This table holds work function and density of states near the Fermi level for 8 films that contain molybdenum, each obtained from LDA calculations run in SIESTA. Structures were relaxed beforehand with PBEsol.

```
crystal,crystal structure,film,work function (eV),DOS within 0.2 eV of the Fermi level (states/eV per atom)
Ta3W5Mo2(100),–,"8 Å, Mo at the surface",3.694,1.20
CrMo(010),Cmmm,12.8 Å,4.537,0.83
MoN(11-20),WC type,7.1 Å,4.465,0.66
TiMoN2(11-20),P-6m2,8.5 Å,4.012,0.52
WMoN2(11-20),P3m1,7.3 Å,4.297,0.47
Co2MoB4(001),–,"12 Å, Co at the surface",5.167,0.41
GaMo4S8(001),F-43m,4.8 Å,4.890,0.39
MoCS(010),Cmc2_1,10.1 Å,4.798,0.32
```

Crystals with a larger work function mostly have a lower density of states near the Fermi level. Compare CrMo(010) with TiMoN2(11-20): work function 4.537 eV and 4.012 eV, density of states near the Fermi level 0.83 states/eV per atom and 0.52 states/eV per atom. Here the larger work function comes with the higher density of states near the Fermi level. Another case is Co2MoB4(001) against MoCS(010). The work function is 5.167 eV for Co2MoB4(001) and 4.798 eV for MoCS(010), so Co2MoB4(001) has the larger work function. Its density of states near the Fermi level, however, is higher, at 0.41 states/eV per atom compared with 0.32 states/eV per atom for MoCS(010).